# Energy above the bulk and mean nearest-neighbour distance for a set of sheets that contain zirconium

Calculated energy above the bulk and mean nearest-neighbour distance are given for 10 sheets that contain zirconium. The calculations used PET-MAD-S 1.6+D3(BJ) and were run in UPET 0.3.1.

| crystal | form | energy above the bulk (J/m²) | mean nearest-neighbour distance (Å) |
|---|---|---|---|
| ZrSeS | single layer | 0.350 | 2.61 |
| ZrTe5 | single layer | 0.287 | 2.89 |
| ZrNCl | 2 layers | 0.269 | 2.34 |
| ZrSe2 | single layer | 0.338 | 2.69 |
| ZrHfTiS6 | single layer | 0.384 | 2.47 |
| ZrPtSn2Se8 | single layer | 0.316 | 2.61 |
| ZrSnS4 | 2 layers | 0.336 | 2.57 |
| ZrHf3Se7S | single layer | 0.336 | 2.63 |
| ZrSn3Se8 | single layer | 0.314 | 2.71 |
| ZrHfS4 | single layer | 0.338 | 2.55 |

The energy above the bulk and the mean nearest-neighbour distance show no consistent trend with respect to each other here. The mean nearest-neighbour distance ranges from 2.34 Å for ZrNCl to 2.89 Å for ZrTe5.